Minimum direct gap, density and mean nearest-neighbour distance in a set of crystals of space group Fm-3m

Below are the minimum direct gap, density and mean nearest-neighbour distance of 10 crystals of space group Fm-3m. We calculated them with vdW-DF-cx, using SIESTA. Mean atomic mass comes from the chemical formula alone. No calculation was needed for it.

```
crystal,mean atomic mass (u),minimum direct gap (eV),density (g/cm³),mean nearest-neighbour distance (Å)
Rb2TeBr6,86,2.04,4.2,2.98
Cs2AgAsCl6,66,2.25,3.9,2.77
Na2NiF6,24,1.42,3.3,2.00
Li3Sb,36,2.24,3.3,2.85
Rb2TiCl6,48,2.11,3.0,2.61
Rb2TeCl6,57,2.62,3.2,2.81
Cs2SnCl6,66,2.19,3.6,2.76
Rb2TeI6,118,1.29,4.5,3.22
CaHfF6,42,7.50,3.6,2.04
K2NaRhF6,32,1.95,3.6,2.21
```

The largest mean nearest-neighbour distance belongs to Rb2TeI6, with 3.22 Å. The smallest mean nearest-neighbour distance belongs to Na2NiF6, with 2.00 Å. Here mean nearest-neighbour distance and mean atomic mass mostly rise together. A larger mean nearest-neighbour distance usually comes with a higher mean atomic mass.

Li3Sb and Cs2SnCl6 break the pattern. With 2.85 Å against 2.76 Å, Li3Sb has the larger mean nearest-neighbour distance. Its mean atomic mass of 36 u is lower than the 66 u of Cs2SnCl6. Down one group of the periodic table the mean nearest-neighbour distance climbs step by step: Rb2TeCl6 2.81 Å, Rb2TeBr6 2.98 Å, Rb2TeI6 3.22 Å.